The following table gives calculated minimum direct gaps for 13 crystals of three elements. The calculations used MS2 as implemented in VASP. The calculations start from structures that had already been relaxed with PBEsol. Unlike the other columns, the mean atomic mass derives from the formula rather than from the calculations.

| crystal | structure | mean atomic mass (u) | minimum direct gap (eV) |
|---|---|---|---|
| VGaO4 | Cmmm | 30.78 | 0.709 |
| CdSnO3 | R32 | 55.82 | 0.826 |
| CdFe2O4 | I4_1/amd | 41.16 | 1.357 |
| LaCuS2 | P2_1/c | 66.64 | 1.434 |
| CdPbS2 | Cm | 95.93 | 1.642 |
| HfTi3O8 | Pmmm | 37.51 | 1.816 |
| PbTiO3 | P4mm | 60.61 | 2.495 |
| Ga2CdS4 | I-4 | 54.30 | 2.653 |
| LaTaO4 | P-4m2 | 63.98 | 2.706 |
| HfTiO4 | P-4m2 | 48.39 | 2.820 |
| Ge2SiN4 | P2_1/m | 32.77 | 3.099 |
| CdSO4 | Pmn2_1 | 34.74 | 3.983 |
| SrHfO3 | cubic perovskite | 62.82 | 4.328 |

Across the table, the mean atomic mass and the minimum direct gap vary without a recognizable connection. The minimum direct gap ranges from 0.709 eV for VGaO4 to 4.328 eV for SrHfO3. Although their mean atomic mass is almost equal (63.98 u for LaTaO4, 62.82 u for SrHfO3), the two crystals differ markedly in minimum direct gap, with 2.706 eV and 4.328 eV.